# Calculated work function, mean nearest-neighbour distance and density of states near the Fermi level for films that contain hafnium

The table below lists the work function, mean nearest-neighbour distance and density of states near the Fermi level of 7 films that contain hafnium, all calculated with r2SCAN in the unnamed plane-wave code.

<table>
<tr><th>crystal</th><th>crystal structure</th><th>film</th><th>work function (eV)</th><th>mean nearest-neighbour distance (Å)</th><th>DOS within 0.2 eV of the Fermi level (states/eV per atom)</th></tr>
<tr><td>Hf4CuAu(110)</td><td>–</td><td>9 Å, Cu at the surface</td><td>3.8</td><td>2.76</td><td>1.128</td></tr>
<tr><td>Hf4CdAu(110)</td><td>–</td><td>9 Å, Cd at the surface</td><td>4.3</td><td>2.87</td><td>0.967</td></tr>
<tr><td>Hf3CN2(001)</td><td>Immm</td><td>14.5 Å</td><td>2.8</td><td>2.23</td><td>0.335</td></tr>
<tr><td>Hf2TaSi2(100)</td><td>P4/mbm</td><td>16.9 Å</td><td>4.0</td><td>2.57</td><td>0.553</td></tr>
<tr><td>ZrHf2TiN4(010)</td><td>C2/m</td><td>6.3 Å</td><td>3.2</td><td>2.07</td><td>0.497</td></tr>
<tr><td>HfTaNbC3(010)</td><td>Imm2</td><td>9.0 Å</td><td>3.4</td><td>2.17</td><td>0.218</td></tr>
<tr><td>ZrHfN2(110)</td><td>P4/mmm</td><td>4.5 Å</td><td>2.7</td><td>2.21</td><td>0.497</td></tr>
</table>

The work function spans from 2.7 eV for ZrHfN2(110) up to 4.3 eV for Hf4CdAu(110). There is a tendency here: where the work function is larger, the mean nearest-neighbour distance is mostly larger as well. The tendency does not always hold. For ZrHf2TiN4(010) the work function is 3.2 eV, for ZrHfN2(110) it is 2.7 eV. The mean nearest-neighbour distance of ZrHf2TiN4(010) is 2.07 Å, which is smaller than the 2.21 Å of ZrHfN2(110).